For 14 crystals with the half-Heusler structure, the Poisson's ratio, Young's modulus and maximum zone-centre phonon frequency without LO shift were calculated with LDA using GPAW. The results are given in the table.

| crystal | Poisson's ratio | Young's modulus (GPa) | max. phonon at Γ, no LO shift (cm⁻¹) |
|---|---|---|---|
| TiCoP | 0.2702 | 296.08 | 350 |
| TiCoAs | 0.2765 | 260.39 | 301 |
| HfNiSi | 0.2657 | 250.42 | 316 |
| ZrRhAs | 0.3331 | 172.13 | 233 |
| HfAlAu | 0.3017 | 171.67 | 265 |
| TiCoBi | 0.3130 | 168.87 | 250 |
| HfRhAs | 0.3432 | 167.17 | 221 |
| TiRhAs | 0.3509 | 164.29 | 265 |
| ZrAlAu | 0.3064 | 158.62 | 263 |
| LiAlSn | 0.2188 | 85.98 | 287 |
| AlGaAu | 0.3762 | 85.42 | 239 |
| MgAgSn | 0.3339 | 71.37 | 204 |
| YCdPb | 0.4268 | 25.45 | 159 |
| LuHgSn | 0.4820 | 7.61 | 128 |

With some exceptions, the crystals with a higher Poisson's ratio are those with a lower maximum zone-centre phonon frequency without LO shift. TiRhAs and ZrRhAs do not follow this trend. TiRhAs has the higher Poisson's ratio (0.3509 against 0.3331), but its maximum zone-centre phonon frequency without LO shift is higher (265 cm⁻¹ against 233 cm⁻¹).

For TiRhAs 0.3509, ZrRhAs 0.3331, HfRhAs 0.3432, the Poisson's ratio does not vary monotonically with the position of the exchanged element in its group. LuHgSn has the highest Poisson's ratio of all entries, 0.4820, while LiAlSn has the lowest Poisson's ratio, 0.2188.